### The density, lattice parameter a and band gap of crystals of space group I-42m

Using vdW-DF3-opt1 in Quantum ESPRESSO, we calculated the density, lattice parameter a and band gap of 7 crystals of space group I-42m, and the results are collected in the table below. Mean atomic masses come straight from the formulae rather than from the calculations.

| crystal | density (g/cm³) | a (Å) | band gap (eV) | mean atomic mass (u) |
|---|---|---|---|---|
| Zn2InCuS4 | 4.5 | 5.431 | 0.7 | 55 |
| Cu3SbS4 | 4.8 | 5.363 | 0.0 | 55 |
| Cu2AgPSe4 | 5.6 | 5.740 | 0.0 | 73 |
| Cu3SbSe4 | 5.8 | 5.647 | 0.0 | 79 |
| BaSrZr2O6 | 5.9 | 5.826 | 3.6 | 50 |
| Cu3SbTe4 | 6.2 | 6.064 | 0.0 | 103 |
| AgAu2PSe4 | 7.2 | 5.915 | 0.0 | 106 |

Of all the crystals here, Cu3SbTe4 has the largest lattice parameter a, at 6.064 Å, and Cu3SbS4 the smallest lattice parameter a, at 5.363 Å. On the whole, crystals with a larger lattice parameter a also have a higher density, though the rule is not strict. One pair that breaks the pattern is Zn2InCuS4 and Cu3SbS4. Although Zn2InCuS4 has a larger lattice parameter a (5.431 Å, compared with 5.363 Å for Cu3SbS4), its density is lower (4.5 g/cm³, compared with 4.8 g/cm³). The series Cu3SbS4 5.363 Å, Cu3SbSe4 5.647 Å, Cu3SbTe4 6.064 Å shows the lattice parameter a increasing steadily as one element is swapped for the next one down its group.